Crystals of three elements: density and volume per atom

This table lists the density and volume per atom of 8 crystals of three elements. All values were calculated with HSE06 in the unnamed code.

\begin{tabular}{lrr}
\hline
crystal & density (g/cm³) & volume per atom (Å³) \\
\hline
Ti3SnO8 (C222) & 4.532 & 11.92 \\
Ca3PbF8 (Pm-3m) & 4.538 & 14.62 \\
NbVO4 (Pmn2\_1) & 4.674 & 12.31 \\
Sr2LiPt (Cm) & 4.714 & 33.22 \\
TiSnO4 (P2\_12\_12\_1) & 5.486 & 11.63 \\
Ti2VGe6 (C222) & 7.113 & 15.11 \\
In2BiSb (P4mm) & 7.806 & 29.80 \\
WMoN2 (Pmm2) & 12.822 & 9.97 \\
\hline
\end{tabular}

We see no clear connection between the volume per atom and the density of these crystals. The density follows directly from two numbers: the mean atomic mass and the volume per atom. Mass in u over volume in Å³, times 1.6605, gives g/cm³.